Formation energy and lattice parameter a of crystals of space group P-3m1 that contain selenium

The table lists the formation energy and lattice parameter a of 7 crystals of space group P-3m1 that contain selenium, as calculated with PET-OMAD-S+D3(BJ) in UPET.

```
crystal  formation energy (eV/atom)  a (Å)
Mo2Se3S                      -0.793  3.200
W2Se3S                       -0.679  3.206
LiGaSe2                      -0.797  3.656
MoSeS                        -0.890  3.170
Al2SeS                       -0.738  3.599
W2TeSe3                      -0.422  3.287
MoTeSe                       -0.448  3.340
```

Among the crystals listed, LiGaSe2 has the largest lattice parameter a, at 3.656 Å, and MoSeS the smallest, at 3.170 Å. Within this set, the lattice parameter a gives no clear indication of the formation energy.